## Minimum optical phonon frequency, elastic constant C11 and elastic constant C12 computed for crystals that contain arsenic

Listed below are 9 crystals that contain arsenic together with their minimum optical phonon frequency, elastic constant C11 and elastic constant C12. All values were obtained from PBEsol calculations performed in the unnamed plane-wave code.

| crystal | structure | min. optical phonon at Γ (cm⁻¹) | C11 (GPa) | C12 (GPa) |
|---|---|---|---|---|
| GaIn6As7 | R3 | 55 | 99.9 | 38.88 |
| Ga2In5As7 | R3m | 25 | 100.0 | 39.02 |
| In3AsP2 | I-4m2 | 53 | 109.7 | 28.87 |
| In3AsN2 | I-4m2 | 58 | 134.6 | 79.12 |
| Al4AsP3 | R3m | 67 | 150.4 | 53.95 |
| PtAs | NiAs type | 46 | 192.9 | 140.31 |
| TiVAs | P4/nmm | 104 | 195.8 | 100.54 |
| Al3AsN2 | I-4m2 | 131 | 213.8 | 86.91 |
| B4AsP3 | R3m | 137 | 379.7 | 61.60 |

As a tendency, the elastic constant C11 is higher for crystals whose minimum optical phonon frequency is higher. GaIn6As7 and PtAs run against the tendency: with a minimum optical phonon frequency of 55 cm⁻¹ against 46 cm⁻¹, GaIn6As7 has the higher minimum optical phonon frequency, whereas its elastic constant C11, 99.9 GPa against 192.9 GPa, is lower. Values of the minimum optical phonon frequency lie between 25 cm⁻¹, for Ga2In5As7, and 137 cm⁻¹, for B4AsP3.